## Calculated volume per atom and density of crystals that contain indium

In the table, calculated values of the volume per atom and density are given for 16 crystals that contain indium. The calculations were performed with UPET at the PET-OMat-S+D3(BJ) level. The column for the mean atomic mass is given by the formula and does not depend on the calculations.

| crystal | structure | volume per atom (Å³) | density (g/cm³) | mean atomic mass (u) |
|---|---|---|---|---|
| In4Bi2Te8Se | Cm | 30.699 | 7.129 | 131.8 |
| GaInCdO4 | R3m | 13.065 | 6.554 | 51.6 |
| AlGa3In2N6 | Cm | 12.628 | 6.025 | 45.8 |
| ScAlInN3 | C2/m | 10.688 | 5.924 | 38.1 |
| Sc2InN3 | Immm | 11.714 | 5.830 | 41.1 |
| Ga2InSb3 | C222 | 30.788 | 5.569 | 103.3 |
| Ga5InSb6 | P3m1 | 29.856 | 5.534 | 99.5 |
| GaIn2As3 | I-4m2 | 26.646 | 5.444 | 87.4 |
| Ga3InTe2Se2 | P3m1 | 28.391 | 5.389 | 92.1 |
| GaIn3Se4 | P3m1 | 28.206 | 5.373 | 91.3 |
| In5As2P3 | R3m | 26.740 | 5.073 | 81.7 |
| GaInAsP | Pmm2 | 24.183 | 4.986 | 72.6 |
| AlGa3In4Se6S2 | P3m1 | 25.987 | 4.926 | 77.1 |
| GaIn7S8 | Cm | 25.389 | 4.619 | 70.6 |
| Al2In2Se3S | P3m1 | 25.750 | 4.454 | 69.1 |
| SrAlInS4 | Ama2 | 24.068 | 3.525 | 51.1 |

A larger volume per atom is, in most cases, accompanied by a higher mean atomic mass. Al2In2Se3S goes against this: its volume per atom is larger than that of GaInAsP (25.750 Å³ against 24.183 Å³), yet its mean atomic mass is lower (69.1 u against 72.6 u). The mean volume per atom is 11.677 Å³ for the 3 crystals that contain nitrogen and 26.136 Å³ for those that do not.